We start with a table of 14 potassium vacancies. Its columns show the maximum shift of a host atom and maximum atomic spin moment, each calculated with VASP 6.6.1 at the PBEsol level.

| crystal | crystal structure | defect | max. shift of a host atom (Å) | max. spin moment of an atom (μB) |
|---|---|---|---|---|
| KH2Br3O | Pc | K vacancy, cell of 27 atoms | 1.077 | 0.13 |
| CsKIBr | Pmm2 | K vacancy, +1% biaxial strain in the (100) plane, cell of 31 atoms | 0.849 | 0.07 |
| KYSO | Pmm2 | K vacancy, cell of 31 atoms | 0.561 | 0.26 |
| K4Br2O | I4/mmm | K vacancy (14-fold site), cell of 34 atoms | 0.349 | 0.18 |
| K2SnO3 | Pnma | K vacancy, cell of 23 atoms | 0.297 | 0.25 |
| K3Sb | Fm-3m | K vacancy (next to 8 K), cell of 31 atoms | 0.268 | 0.04 |
| K2NiO2 | I4/mmm | K vacancy, −1% biaxial strain in the (001) plane, cell of 24 atoms | 0.241 | 1.28 |
| K4NaCl5 | Immm | K vacancy (site 2 of 2), cell of 29 atoms | 0.194 | 0.07 |
| K2S | antifluorite | K vacancy, cell of 23 atoms | 0.179 | 0.10 |
| KLaO2 | R-3m | K vacancy, cell of 27 atoms | 0.129 | 0.08 |
| KMnAs | P4/nmm | K vacancy, cell of 23 atoms | 0.126 | 3.47 |
| KCl | rock salt | K vacancy, cell of 31 atoms | 0.110 | 0.09 |
| KMgF3 | cubic perovskite | K vacancy, cell of 34 atoms | 0.077 | 0.05 |
| KNiPS4 | P4_2/mnm | K vacancy, cell of 27 atoms | 0.035 | 0.18 |

Of the crystals in the table, the K vacancy in KH2Br3O has the largest maximum shift of a host atom, at 1.077 Å, and the K vacancy in KNiPS4 has the smallest, at 0.035 Å. In this table, the maximum atomic spin moment and the maximum shift of a host atom show no clear relation to each other. The 3 crystals that contain bromine have a mean maximum shift of a host atom of 0.758 Å, while the rest have a mean of 0.202 Å.